### Survey of defect formation energy, maximum shift of a host atom, density of states near the Fermi level and outward shift of the neighbours across sulfur vacancies

This table reports calculated defect formation energy, maximum shift of a host atom, density of states near the Fermi level and outward shift of the neighbours for 12 sulfur vacancies. All values come from r2SCAN calculations performed in the unnamed plane-wave code.

<table>
<tr><th>crystal</th><th>crystal structure</th><th>defect</th><th>defect formation energy (eV)</th><th>max. shift of a host atom (Å)</th><th>DOS within 0.4 eV of the Fermi level (states/eV per atom)</th><th>mean outward shift of neighbours (Å)</th></tr>
<tr><td>ReMoTe2S2</td><td>Imm2</td><td>S vacancy (next to 1 Mo and 2 Re), cell of 23 atoms</td><td>3.97</td><td>0.096</td><td>0.423</td><td>-0.032</td></tr>
<tr><td>Sc3S2</td><td>R-3m</td><td>S vacancy, cell of 34 atoms</td><td>0.25</td><td>0.081</td><td>0.778</td><td>-0.030</td></tr>
<tr><td>NbW2S6</td><td>–</td><td>S vacancy (next to 2 Nb and 1 W), sheet, cell of 26 atoms</td><td>3.16</td><td>0.086</td><td>0.390</td><td>-0.022</td></tr>
<tr><td>Zr5S8</td><td>R-3m</td><td>S vacancy (3-fold site), cell of 25 atoms</td><td>1.13</td><td>0.041</td><td>0.453</td><td>0.000</td></tr>
<tr><td>TaWMoS6</td><td>–</td><td>S vacancy (next to 1 Ta and 2 W), sheet, cell of 26 atoms</td><td>3.38</td><td>0.068</td><td>0.390</td><td>0.012</td></tr>
<tr><td>Ti2SeS</td><td>Imm2</td><td>S vacancy, cell of 31 atoms</td><td>4.89</td><td>0.067</td><td>0.396</td><td>0.048</td></tr>
<tr><td>Re3SnTe4S4</td><td>R3m</td><td>S vacancy (next to 2 Re), cell of 23 atoms</td><td>2.77</td><td>1.096</td><td>0.407</td><td>0.056</td></tr>
<tr><td>Cd2SeS</td><td>P4/mmm</td><td>S vacancy, cell of 31 atoms</td><td>2.47</td><td>0.161</td><td>0.120</td><td>0.156</td></tr>
<tr><td>CuAsS</td><td>Pnma</td><td>S vacancy, cell of 23 atoms</td><td>2.02</td><td>0.494</td><td>0.074</td><td>0.264</td></tr>
<tr><td>NbS2</td><td>–</td><td>S vacancy, sheet, cell of 35 atoms</td><td>1.66</td><td>0.674</td><td>0.506</td><td>0.267</td></tr>
<tr><td>Cu6SeS5</td><td>P3m1</td><td>S vacancy (site 1 of 5), cell of 35 atoms</td><td>1.71</td><td>0.552</td><td>0.382</td><td>0.345</td></tr>
<tr><td>ZnCuS2</td><td>P-4m2</td><td>S vacancy, cell of 31 atoms</td><td>1.27</td><td>0.540</td><td>0.498</td><td>0.536</td></tr>
</table>

Crystals with a larger outward shift of the neighbours tend to have a larger maximum shift of a host atom as well, although the trend is not without exceptions. The S vacancy in Ti2SeS and the S vacancy in ReMoTe2S2 go against this tendency. The S vacancy in Ti2SeS has the larger outward shift of the neighbours of the two (0.048 Å against -0.032 Å). Yet its maximum shift of a host atom is smaller: 0.067 Å against 0.096 Å. The S vacancy in Re3SnTe4S4 shows the largest maximum shift of a host atom in the set, 1.096 Å, while the smallest maximum shift of a host atom, 0.041 Å, is found for the S vacancy in Zr5S8.